Calculations with LDA, performed in SIESTA 5.4.2, provide the maximum atomic spin moment and mean nearest-neighbour distance of the 13 crystals of four elements shown below.

| crystal | structure | max. spin moment of an atom (μB) | mean nearest-neighbour distance (Å) |
|---|---|---|---|
| NbVSn2O8 | Immm | 1.52 | 1.9836 |
| Sr2NbRuO6 | P4/mcc | 0.27 | 2.0927 |
| MgCrPBr | Pmm2 | 3.59 | 2.4118 |
| ReWSe2S2 | P-6m2 | 0.23 | 2.4554 |
| LiFeNO4 | Pnma | 3.52 | 1.5543 |
| InNi3Au3Sn | Pmm2 | 0.23 | 2.4949 |
| V2MoSnO8 | Immm | 1.15 | 1.9386 |
| VMoTeSe3 | P3m1 | 0.46 | 2.5357 |
| Li4Mn3NiO8 | R-3m | 2.14 | 1.9587 |
| Mn2GaNiN | P4/mmm | 1.39 | 2.0044 |
| Hf2TiVO8 | C222 | 0.84 | 1.9375 |
| Sr2HfRuO6 | I4/m | 1.31 | 2.0900 |
| MnGaSe2Cl | P2/m | 4.27 | 2.5077 |

Although the mean nearest-neighbour distance of VMoTeSe3 (2.5357 Å) is close to that of MnGaSe2Cl (2.5077 Å), the two crystals differ markedly in maximum atomic spin moment, with 0.46 μB and 4.27 μB. No clear relation between the mean nearest-neighbour distance and the maximum atomic spin moment is apparent in this table. Taken as a group, the 3 crystals that contain manganese average 2.60 μB in maximum atomic spin moment. The others average 1.31 μB.